For 17 crystals of space group Immm, I calculated the mean nearest-neighbour distance, formation energy and density with PBE in VASP, and the results are in the table below. Keep in mind that the mean atomic mass comes from the formula, not from the calculations.

| crystal | mean atomic mass (u) | mean nearest-neighbour distance (Å) | formation energy (eV/atom) | density (g/cm³) |
|---|---|---|---|---|
| HgPb2TeSe2 | 150 | 3.06 | -0.322 | 8.34 |
| SnBi2Se3 | 129 | 3.06 | -0.246 | 7.55 |
| InSbTe3 | 124 | 3.09 | -0.134 | 6.44 |
| Hf2SnSe6 | 106 | 2.80 | -0.700 | 7.13 |
| FePb2O3 | 86 | 2.16 | -0.958 | 9.04 |
| ZrTiGe2Se8 | 76 | 2.55 | -0.501 | 5.11 |
| ZrTi2Ta2N5 | 62 | 2.17 | -1.394 | 9.68 |
| Ge5SeS4 | 57 | 2.72 | -0.198 | 4.60 |
| Zr2HfO6 | 51 | 2.20 | -3.418 | 7.61 |
| NiPd2Si6 | 49 | 2.40 | -0.241 | 5.29 |
| Zr2TiN3 | 45 | 2.22 | -1.706 | 6.63 |
| MgCd3F8 | 43 | 2.12 | -2.500 | 4.79 |
| Ti2NbN3 | 38 | 2.13 | -1.502 | 6.38 |
| TiSiSn2O8 | 37 | 1.89 | -2.143 | 5.58 |
| Mg2SnO3 | 36 | 2.14 | -1.917 | 4.88 |
| Sc3S2N | 35 | 2.40 | -1.809 | 3.76 |
| YSc6N7 | 33 | 2.26 | -1.859 | 4.51 |

The largest mean nearest-neighbour distance belongs to InSbTe3 (3.09 Å), while TiSiSn2O8 has the smallest (1.89 Å). On the whole, the formation energy rises with the mean nearest-neighbour distance in this table. Compare Zr2HfO6 with Ti2NbN3. The mean nearest-neighbour distance of Zr2HfO6 is larger (2.20 Å against 2.13 Å), and still its formation energy of -3.418 eV/atom is lower than that of Ti2NbN3, which is -1.502 eV/atom.